## Crystals that contain tin: calculated mean nearest-neighbour distance and shear modulus

Calculations with MACE 0.3.16 at the MACE-MPA-0 level yielded the mean nearest-neighbour distance and shear modulus reported below for 10 crystals that contain tin.

```
crystal,structure,mean nearest-neighbour distance (Å),shear modulus (GPa)
ZnSn4Te5,I4/mmm,3.048,18.8
Al4Sn,I4/mmm,2.873,11.8
InAuPdSn,P3m1,2.783,18.9
NiSnSb,half-Heusler,2.768,15.3
Si18GeSn,Cm,2.377,44.6
Si6Ge3SnC4,R3m,2.119,17.6
SnO2,P4_2/mnm,2.086,84.5
Si2SnPbO8,Pm,1.891,98.4
V2SiSnO8,Imm2,1.865,101.3
Si2GeSnO8,P-1,1.817,145.6
```

Of all entries, ZnSn4Te5 shows the largest mean nearest-neighbour distance, 3.048 Å, and Si2GeSnO8 the smallest, 1.817 Å. A smaller mean nearest-neighbour distance is mostly found in crystals whose shear modulus is higher. For ZnSn4Te5 and NiSnSb the tendency does not hold. With 18.8 GPa, the shear modulus of ZnSn4Te5 is higher than the 15.3 GPa of NiSnSb, yet its mean nearest-neighbour distance, 3.048 Å, is larger than 2.768 Å. Calculations of this kind do not show whether all of these crystals can be made, and some of them exist only on paper.